# Calculated band gap and electron affinity of films that contain phosphorus

We calculated the band gap and electron affinity of 16 films that contain phosphorus. The method was revTPSS, and the program was VASP. The results are in the table. We did not relax the structures here. That had been done earlier with PBEsol.

\begin{tabular}{lrrrr}
\hline
crystal & crystal structure & film & band gap (eV) & electron affinity (eV) \\
\hline
Al2AsP(11-20) & R3m & 5.9 Å & 0.3 & 5.17 \\
AsP(11-20) & R3m & 5.4 Å & 0.3 & 4.71 \\
AlBP2(11-20) & R3m & 7.0 Å & 0.9 & 4.55 \\
In3Sb2P(010) & Imm2 & 6.7 Å & 0.3 & 4.52 \\
In3AsPN(100) & Imm2 & 4.0 Å & 0.5 & 4.23 \\
Al2InAs2P(100) & I-4m2 & 8.1 Å & 1.0 & 4.22 \\
Al2InAsP2(11-20) & P3m1 & 8.0 Å & 1.2 & 4.18 \\
Ga5As2P3(11-20) & R3m & 7.8 Å & 1.1 & 4.11 \\
Ga2InAsP2(010) & Imm2 & 8.0 Å & 0.8 & 4.11 \\
GaIn4As4P(100) & I-4m2 & 8.4 Å & 1.0 & 3.91 \\
In3AsP2(11-20) & P3m1 & 8.4 Å & 1.3 & 3.84 \\
GaIn2As2P(010) & Cm & 8.3 Å & 1.2 & 3.81 \\
In2AsP(11-20) & P3m1 & 8.4 Å & 1.5 & 3.78 \\
Cd2PI(11-20) & P3m1 & 8.7 Å & 1.5 & 3.71 \\
Ga5As4P(11-20) & R3m & 4.0 Å & 1.7 & 3.64 \\
Na3AlP2(001) & Ibam & 9.0 Å & 1.2 & 2.72 \\
\hline
\end{tabular}

A larger electron affinity generally went with a smaller band gap. This was a tendency, not a strict rule. The tendency failed for Al2InAsP2(11-20) and GaIn4As4P(100). Al2InAsP2(11-20) had a larger electron affinity (4.18 eV against 3.91 eV). But its band gap of 1.2 eV was larger than the 1.0 eV of GaIn4As4P(100). Of all the crystals, Al2AsP(11-20) reached the largest electron affinity: 5.17 eV. Na3AlP2(001) had the smallest electron affinity: 2.72 eV. By electron affinity, AlBP2(11-20) and In3Sb2P(010) were almost twins, with 4.55 eV and 4.52 eV. By band gap they were not, with 0.9 eV and 0.3 eV.